This screening covered 14 crystals that contain vanadium. Their mean nearest-neighbour distance and Young's modulus were computed with PET-OMat-S in UPET and are collected in the table. Mean atomic masses were not computed in this study but derived from the formulas.

```
crystal         structure  mean nearest-neighbour distance (Å)  mean atomic mass (u)  Young's modulus (GPa)
V2InTlO6               R3                                 1.80                    52                  10.93
Li2VSe2              Fmm2                                 2.52                    45                  41.58
VCu4O4                I-4                                 1.91                    41                  65.80
K2Li8NbVO10            P1                                 1.98                    20                 104.88
VRuSb        half-Heusler                                 2.62                    91                 105.61
V3S2                  R32                                 2.31                    43                 130.84
V7Fe6                R-3m                                 2.38                    53                 183.52
ScVSi4               F222                                 2.55                    35                 210.50
VMoGe4             P2_1/m                                 2.59                    73                 222.14
VMoN2                R-3m                                 2.10                    44                 241.89
Ta2Nb2V2C5N            Pm                                 2.10                    60                 274.07
VSi5C6               P3m1                                 1.90                    22                 328.01
Zr3VB4                 Pm                                 2.12                    46                 335.72
TaNb2VN4            P-6m2                                 2.19                    59                 515.79
```

V2InTlO6 and TaNb2VN4 mark the lower and upper limits of the Young's modulus, with 10.93 GPa and 515.79 GPa respectively. Set against the Young's modulus, the mean atomic mass of these crystals shows no evident trend. Although the Young's modulus of K2Li8NbVO10 (104.88 GPa) is close to that of VRuSb (105.61 GPa), their mean atomic mass differs clearly, at 20 u and 91 u.